# Calculated mean nearest-neighbour distance and density of crystals that contain oxygen

We calculated the mean nearest-neighbour distance and density of 9 crystals that contain oxygen with PET-MAD-S 1.6. The calculations used UPET 0.3.1. The table gives the results. Mean atomic masses are taken from the formula alone.

```
crystal,structure,mean atomic mass (u),mean nearest-neighbour distance (Å),density (g/cm³)
SrBi2O6,P-31m,66.8,2.162,6.930
BaZrO2,R3m,65.1,2.155,5.393
Ba2NbInO6,Fm-3m,57.8,2.198,6.697
InCuW2O8,C2/c,56.2,1.885,8.014
ScTaSn2O6,Fm-3m,55.9,2.164,6.980
SiGePb2O8,Cmm2,53.6,1.889,8.020
TeSeO6,R-3,37.8,1.813,6.026
NbGaO4,C2/m,37.8,1.883,5.033
Co3O4,Fd-3m,34.4,1.882,6.341
```

The mean nearest-neighbour distance is largest for Ba2NbInO6, at 2.198 Å, and smallest for TeSeO6, at 1.813 Å. A trend links the two properties. When the mean nearest-neighbour distance is larger, the mean atomic mass is usually higher as well. Compare Ba2NbInO6 with SrBi2O6. The mean nearest-neighbour distance of Ba2NbInO6 is larger, at 2.198 Å against 2.162 Å. But its mean atomic mass is lower, at 57.8 u against 66.8 u. The mean nearest-neighbour distance of SiGePb2O8 (1.889 Å) is close to that of NbGaO4 (1.883 Å). The mean atomic mass, however, is 53.6 u for SiGePb2O8 and 37.8 u for NbGaO4.

Calculations of this kind cannot confirm that each crystal can be made. Some of them exist only on paper.